The table lists the distance to the site's neighbours and substitution energy of 19 point defects in crystals that contain copper, calculated with PET-OMat-S in UPET.

| crystal | crystal structure | defect | mean distance to neighbours (Å) | substitution energy (eV) |
|---|---|---|---|---|
| Hf2Cu | I4/mmm | Sc-doped, cell of 27 atoms | 3.0367 | 0.18 |
| Al3CuPt | P-3m1 | Pb-doped, cell of 30 atoms | 2.9344 | 2.48 |
| Al7Cu | P2/m | Ga-doped, cell of 32 atoms | 2.8592 | 0.10 |
| CuAu | P4/mmm | Mn-doped, cell of 32 atoms | 2.7907 | 0.04 |
| Al2Cu | CdI2 type | Ag-doped, cell of 27 atoms | 2.7766 | 0.34 |
| Cu3Au | Cu3Au type | Cd-doped, cell of 32 atoms | 2.6879 | 0.53 |
| BaCu2As2 | I4/mmm | Ag-doped, cell of 25 atoms | 2.6498 | 0.26 |
| Cu3Sn | P6_3/mmc | Fe-doped, cell of 24 atoms | 2.6454 | 1.02 |
| GaCu2Bi | P-6m2 | Sb-doped, cell of 32 atoms | 2.6391 | −0.41 |
| NiCu6Pt | P4/mmm | Fe-doped, cell of 32 atoms | 2.5777 | 1.27 |
| Cu | fcc | Cr-doped, cell of 27 atoms | 2.5749 | 0.99 |
| Al2CuRu | P4/mmm | Si-doped, cell of 32 atoms | 2.5347 | 0.67 |
| Cu2ZnSnSe4 | I-4 | Pt-doped, cell of 40 atoms | 2.4595 | 1.55 |
| Cr2CuSe4 | spinel | Al-doped, cell of 28 atoms | 2.4200 | −1.42 |
| AlCuS2 | I-42d | Ni-doped, cell of 32 atoms | 2.2640 | 0.72 |
| CuInS2 | P-4m2 | Ni-doped, cell of 32 atoms | 2.2595 | 0.64 |
| InCuO2 | R-3m | Ti-doped, cell of 28 atoms | 2.0319 | −3.04 |
| YCuO2 | R-3m | Mg-doped, cell of 28 atoms | 1.8908 | −1.51 |
| CuCSN | R3m | Ni-doped, cell of 32 atoms | 1.8492 | 0.56 |

The distance to the site's neighbours does not follow the substitution energy in any clear way for these crystals. Of the crystals in the table, Sc-doped Hf2Cu has the largest distance to the site's neighbours at 3.0367 Å, and Ni-doped CuCSN has the smallest, at 1.8492 Å. On average, the distance to the site's neighbours is 2.1242 Å for the 3 crystals that contain sulfur and 2.5943 Å for the rest.